### Table of distance to the site's neighbours, maximum gap near the Fermi level and maximum atomic spin moment for boron-doped crystals

This entry lists 6 boron-doped crystals together with their distance to the site's neighbours, maximum gap near the Fermi level and maximum atomic spin moment, which I obtained from PBEsol calculations in GPAW 26.7.0.

```
crystal	crystal structure	defect	mean distance to neighbours (Å)	max. gap near the Fermi level (eV)	max. spin moment of an atom (μB)
Hf2Si3C5	P3m1	B-doped, cell of 30 atoms	2.0424	0.8	0.05
ZrSiC2	R3m	B-doped, +3.6% biaxial strain in the (0001) plane, cell of 28 atoms	1.9744	0.8	0.08
MgZnGe2O6	R3	B-doped, cell of 40 atoms	2.1352	2.6	0.14
HfSiO4	F-43m	B-doped, cell of 24 atoms	1.4611	4.5	0.12
SiO2	I4_1/amd	B-doped, cell of 30 atoms	1.8128	5.7	0.16
Cs2SiF6	Fm-3m	B-doped, cell of 36 atoms	1.6074	6.7	0.13
```

In this set the maximum atomic spin moment is smallest for B-doped Hf2Si3C5 (0.05 μB) and largest for B-doped SiO2 (0.16 μB). Crystals with a larger maximum gap near the Fermi level mostly have a larger maximum atomic spin moment as well, though not without exceptions. Compare B-doped HfSiO4 with B-doped MgZnGe2O6: the first has the larger maximum gap near the Fermi level (4.5 eV against 2.6 eV) and still the smaller maximum atomic spin moment (0.12 μB against 0.14 μB). I get a mean maximum atomic spin moment of 0.14 μB for the 3 crystals that contain oxygen and 0.09 μB for the remaining ones.